**Properties of crystals of the NiAs type that contain nitrogen: longitudinal speed of sound, Poisson's ratio and Debye temperature**

Calculated values of longitudinal speed of sound, Poisson's ratio and Debye temperature are given below for 6 crystals of the NiAs type that contain nitrogen. All calculations were performed with PET-OMat-S in UPET.

| crystal | longitudinal speed of sound (km/s) | Poisson's ratio | elastic Debye temperature (K) |
|---|---|---|---|
| NbN | 8.300 | 0.2698 | 695.7 |
| TaN | 6.247 | 0.2836 | 516.3 |
| ZrN | 7.602 | 0.2491 | 631.7 |
| MoN | 7.445 | 0.3186 | 592.8 |
| WN | 5.888 | 0.3483 | 437.4 |
| HfN | 5.625 | 0.2481 | 473.7 |

Crystals with a higher longitudinal speed of sound mostly have a higher Debye temperature as well. An exception is seen for WN and HfN: WN has the higher longitudinal speed of sound of the two (5.888 km/s against 5.625 km/s), yet its Debye temperature is lower (437.4 K against 473.7 K). The Debye temperature is highest for NbN and lowest for WN, with values of 695.7 K and 437.4 K respectively.